We use GPAW 26.7.0 with r2SCAN to calculate the surface energy and mean nearest-neighbour distance of 17 films that contain gallium. The table shows the results.

| crystal | crystal structure | film | surface energy (J/m²) | mean nearest-neighbour distance (Å) |
|---|---|---|---|---|
| ZnGa2S4(101) | I-42m | 9.3 Å | 0.65 | 2.232 |
| Ga2BAs3(11-20) | P3m1 | 7.7 Å | 0.54 | 2.240 |
| AlGaS3(010) | Cc | 6.4 Å | 0.50 | 2.243 |
| Ga2AsP(11-20) | R3m | 8.0 Å | 0.78 | 2.371 |
| AlGa4As5(100) | Imm2 | 4.0 Å | 0.60 | 2.393 |
| GaAs(001) | Pa-3 | 3.5 Å | 0.34 | 2.402 |
| LiGaSe2(110) | I-42d | 10.4 Å | 0.46 | 2.405 |
| GaAlAs2(11-20) | P3m1 | 12.0 Å | 0.71 | 2.433 |
| Al2GaAs3(11-20) | P3m1 | 10.1 Å | 0.82 | 2.440 |
| Ga2InAs3(010) | Cmc2_1 | 3.5 Å | 0.48 | 2.442 |
| GaInAs2(11-20) | R3m | 8.3 Å | 0.58 | 2.490 |
| Ga2InSbAs2(100) | Imm2 | 6.3 Å | 0.59 | 2.515 |
| Ga2Cu(001) | P4/mmm | 17.3 Å | 1.13 | 2.569 |
| LaGa3Cu(100) | I4mm | 4.2 Å | 1.16 | 2.623 |
| Ga2Te5(100) | I4/m | 3.9 Å | 0.35 | 2.671 |
| MgScGa(110) | half-Heusler | 9.0 Å | 1.13 | 2.752 |
| GaSb(100) | I-4m2 | 8.2 Å | 0.45 | 2.796 |

In this table, the surface energy and the mean nearest-neighbour distance show no clear relation. GaSb(100) has the largest mean nearest-neighbour distance in the table (2.796 Å), and ZnGa2S4(101) has the smallest mean nearest-neighbour distance (2.232 Å).